Every value in the table below is a calculated one: CP2K 2026.2 was used with LDA to obtain the minimum direct gap and ionisation energy of 16 films that contain aluminium. The structures themselves come from an earlier relaxation with PBEsol, not from the method used for the properties.

```
crystal          crystal structure    film  minimum direct gap (eV)  ionisation energy (eV)
YAlN2(11-20)                  R-3m   9.6 Å                     1.53                   3.575
InAlN2(100)                 Pmn2_1   9.9 Å                     1.34                   5.866
Al4InSb5(11-20)                R3m   4.4 Å                     1.47                   5.260
AlB3As2P2(010)                  Cm   3.4 Å                     1.34                   5.601
Al6As5P(010)                    Cm  18.0 Å                     1.48                   5.437
Al3InN4(010)                    Cm   4.8 Å                     1.12                   5.514
Al3AsP2(11-20)                P3m1   7.8 Å                     1.38                   5.717
Al5InAs3P3(010)                 Cm  12.0 Å                     1.50                   5.470
GaAlN2(11-20)                 R-3m   8.8 Å                     0.47                   4.949
AlGaInN3(100)                 C2/m  22.5 Å                     0.22                   6.910
Y2ScAlO6(11-20)              P-6m2   5.3 Å                     2.96                   5.166
AlGa2N3(11-20)                P3m1   9.5 Å                     1.91                   6.025
ScAlN2(11-20)                 R-3m   6.1 Å                     1.63                   4.118
YScAlN3(11-20)                P3m1   9.5 Å                     1.26                   3.469
Al2In2AsN3(010)                 Cm   5.3 Å                     0.56                   5.268
Al2GaAs3(100)                I-4m2   6.0 Å                     0.62                   5.296
```

- There is no obvious tendency connecting minimum direct gap and ionisation energy in this table, so one cannot be used to guess the other.
- Taking the mean minimum direct gap of the 3 crystals that contain scandium gives 1.95 eV, and the same mean for all the others gives 1.15 eV.
- The minimum direct gap ranges from 0.22 eV for AlGaInN3(100) up to 2.96 eV for Y2ScAlO6(11-20).